This table covers 11 films with (11-20) faces. Their band gap, electron affinity and ionisation energy were obtained from calculations with HSE06@PBE in GPAW. The geometries used here come from an earlier relaxation with PBEsol.

| crystal | crystal structure | film | band gap (eV) | electron affinity (eV) | ionisation energy (eV) |
|---|---|---|---|---|---|
| YAlO3(11-20) | P3m1 | 6.6 Å | 5.2 | 1.3 | 6.453 |
| MgSiN2(11-20) | P3m1 | 7.7 Å | 3.0 | 2.6 | 5.678 |
| GaBN2(11-20) | R3m | 7.2 Å | 3.1 | 2.9 | 6.001 |
| NaInS2(11-20) | R-3m | 7.6 Å | 3.3 | 3.1 | 6.406 |
| SiGe(11-20) | P3m1 | 7.8 Å, H-capped | 1.8 | 3.1 | 4.958 |
| MgCdTe2(11-20) | P3m1 | 6.9 Å | 2.9 | 3.1 | 6.051 |
| Zn2SeS(11-20) | R3m | 7.8 Å | 3.3 | 3.3 | 6.590 |
| ZnCdTe2(11-20) | R3m | 6.6 Å | 2.2 | 3.4 | 5.669 |
| Zn3Te2S(11-20) | P3m1 | 6.2 Å | 2.5 | 3.5 | 5.988 |
| Al2AsP(11-20) | R3m | 7.9 Å | 1.9 | 4.1 | 5.963 |
| CdS(11-20) | wurtzite | 12.4 Å | 2.6 | 4.2 | 6.732 |

- A higher ionisation energy tends to go with a larger band gap, although not in every case.
- Take CdS(11-20) and GaBN2(11-20). The ionisation energy of CdS(11-20) is higher, 6.732 eV against 6.001 eV, but its band gap, 2.6 eV, is smaller than that of GaBN2(11-20), 3.1 eV.
- Of all entries, the largest band gap belongs to YAlO3(11-20) (5.2 eV) and the smallest band gap to SiGe(11-20) (1.8 eV).
- A close match in ionisation energy between YAlO3(11-20) (6.453 eV) and NaInS2(11-20) (6.406 eV) does not extend to the band gap, which is 5.2 eV and 3.3 eV respectively.